Work function and density of states near the Fermi level for films with (001) faces that contain tungsten

I ran PBE calculations in SIESTA 5.4.2 for 11 films with (001) faces that contain tungsten, and the table gives the resulting work function and density of states near the Fermi level.

```
crystal       crystal structure    film  work function (eV)  DOS within 0.2 eV of the Fermi level (states/eV per atom)
WGe(001)                  P2_13   5.0 Å                4.43                                                      0.542
CoWP(001)                  Pnma  13.5 Å                4.05                                                      0.686
W2Mo(001)                I4/mmm   4.7 Å                3.44                                                      2.016
NbWMo(001)                 Cmcm   9.1 Å                4.09                                                      0.784
W(001)                      bcc   9.5 Å                3.56                                                      0.992
Ni4W(001)                  I4/m   5.3 Å                4.27                                                      1.107
W2Mo5(001)                 C2/m  15.7 Å                3.34                                                      0.721
W3Mo4(001)                 C2/m   5.2 Å                3.31                                                      1.163
TaW2(001)                  Fmmm  13.5 Å                4.44                                                      0.624
TiW2(001)                  C2/m   9.0 Å                2.63                                                      0.964
W2MoSi6(001)               Immm   9.7 Å                4.69                                                      0.510
```

There is a general tendency for the work function to be smaller in crystals whose density of states near the Fermi level is higher, with some departures. One departure from the trend: Ni4W(001) has a higher density of states near the Fermi level than W2Mo5(001) (1.107 states/eV per atom versus 0.721 states/eV per atom), while its work function is larger (4.27 eV versus 3.34 eV). The same departure from the tendency appears for W2Mo(001) and TiW2(001). Although W2Mo(001) has the higher density of states near the Fermi level of the two (2.016 states/eV per atom versus 0.964 states/eV per atom), its work function is larger: 3.44 eV against 2.63 eV. W2MoSi6(001) shows the lowest density of states near the Fermi level (0.510 states/eV per atom), and W2Mo(001) the highest (2.016 states/eV per atom).